# Films that contain gallium: electron affinity, band gap and ionisation energy

I ran PBE+D3(BJ) calculations in SIESTA 5.4.2 on 18 films that contain gallium to get their electron affinity, band gap and ionisation energy. The table gives the results. Before these calculations I relaxed the structures with PBEsol.

| crystal | crystal structure | film | electron affinity (eV) | band gap (eV) | ionisation energy (eV) |
|---|---|---|---|---|---|
| GaAlN2(110) | P4/mmm | 12.4 Å | 3.40 | 0.91 | 4.31 |
| GaIn4AsP4(010) | Cm | 4.1 Å | 3.45 | 1.77 | 5.22 |
| Al2Ga3Sb2As3(11-20) | R3m | 4.1 Å | 3.49 | 1.59 | 5.07 |
| Ga2InP3(11-20) | P3m1 | 3.9 Å | 3.49 | 1.88 | 5.37 |
| GaAlAs2(11-20) | P3m1 | 4.0 Å | 3.55 | 1.96 | 5.51 |
| GaInSb2(11-20) | P3m1 | 8.9 Å | 3.60 | 1.03 | 4.63 |
| GaN(11-20) | R-3m | 9.4 Å | 3.62 | 0.59 | 4.21 |
| GaSb(10-10) | wurtzite | 7.5 Å | 3.81 | 0.61 | 4.42 |
| Al2GaIn2As5(11-20) | R3m | 8.3 Å | 3.87 | 1.19 | 5.06 |
| Al2GaSb3(11-20) | – | 9 Å, Sb at the surface | 3.90 | 0.70 | 4.60 |
| ZnGa2S4(101) | I-42m | 4.6 Å | 3.98 | 2.12 | 6.10 |
| Al4Ga2Sb3As3(11-20) | – | 9 Å, As at the surface | 3.98 | 0.85 | 4.83 |
| Al4Ga2Sb3P3(11-20) | – | 9 Å, P at the surface | 4.24 | 0.67 | 4.91 |
| Al2GaAs3(100) | I-4m2 | 10.1 Å | 4.30 | 0.77 | 5.07 |
| GaInN2(11-20) | P3m1 | 6.7 Å | 4.34 | 1.03 | 5.37 |
| Ga2AsP(11-20) | P3m1 | 5.9 Å | 4.44 | 0.93 | 5.37 |
| AlGa2As3(100) | Imm2 | 6.0 Å | 4.78 | 0.26 | 5.05 |
| GaInO3(10-10) | P6_3/mmc | 8.6 Å | 4.83 | 1.18 | 6.01 |

The largest band gap here belongs to ZnGa2S4(101), at 2.12 eV. At the other end is AlGa2As3(100), with 0.26 eV. There is a tendency for the ionisation energy to be higher in crystals whose band gap is larger, but it does not hold for every pair. Compare GaAlN2(110) with AlGa2As3(100): the first has the larger band gap (0.91 eV against 0.26 eV) and still the lower ionisation energy (4.31 eV against 5.05 eV). GaInSb2(11-20) and Al2GaAs3(100) are another exception: GaInSb2(11-20) has the larger band gap (1.03 eV against 0.77 eV), yet its ionisation energy is lower (4.63 eV against 5.07 eV).